The following table collects the calculated Young's modulus, maximum zone-centre phonon frequency without LO shift and density of states near the Fermi level of 14 crystals that contain carbon. The calculations were carried out in the unnamed plane-wave code at the PBEsol level. The mean atomic mass given in the table is not a result of the calculations but follows directly from the chemical formula.

| crystal | structure | Young's modulus (GPa) | max. phonon at Γ, no LO shift (cm⁻¹) | DOS within 0.2 eV of the Fermi level (states/eV per atom) | mean atomic mass (u) |
|---|---|---|---|---|---|
| Zr2TaC2N | P3m1 | 447.64 | 607.0 | 0.300 | 66.90 |
| ZrHf2CN2 | Imm2 | 445.47 | 611.4 | 0.265 | 81.37 |
| Ta2NbC3 | Immm | 550.09 | 643.8 | 0.313 | 81.81 |
| Hf2NbCN2 | P-3m1 | 458.78 | 646.8 | 0.311 | 81.65 |
| Ti4CN3 | I4/mmm | 504.04 | 652.6 | 0.342 | 30.69 |
| TaNb2CN2 | P3m1 | 514.91 | 684.5 | 0.397 | 67.80 |
| TiAlWC | P-3m1 | 296.85 | 690.0 | 0.339 | 67.67 |
| Ta2VCN2 | P3m1 | 532.02 | 692.6 | 0.487 | 75.48 |
| Zn2Ni6C | Fm-3m | 229.38 | 701.3 | 0.206 | 54.99 |
| VWPC | R3m | 290.87 | 704.1 | 0.507 | 69.44 |
| Ta2W2CN3 | P3m1 | 575.85 | 713.5 | 0.251 | 97.95 |
| Zr3VC4 | Cmmm | 428.52 | 729.4 | 0.351 | 46.58 |
| CrW3C2N2 | Fmm2 | 615.76 | 732.0 | 0.378 | 81.94 |
| TiTaSi2C4 | P3m1 | 206.86 | 821.7 | 0.297 | 41.63 |

With respect to the Young's modulus, the extremes are CrW3C2N2 at 615.76 GPa and TiTaSi2C4 at 206.86 GPa. The mean atomic mass and the Young's modulus tend to rise together across the table. A counterexample is provided by VWPC and Ti4CN3. The mean atomic mass is 69.44 u for VWPC and 30.69 u for Ti4CN3, so that of VWPC is higher. The Young's modulus is 290.87 GPa for VWPC and 504.04 GPa for Ti4CN3, so that of VWPC is lower. Although the mean atomic mass of ZrHf2CN2 (81.37 u) is close to that of CrW3C2N2 (81.94 u), their Young's modulus differs markedly: 445.47 GPa against 615.76 GPa. It should be kept in mind that these calculations say nothing about whether all of the crystals can be made. Several of them exist only on paper.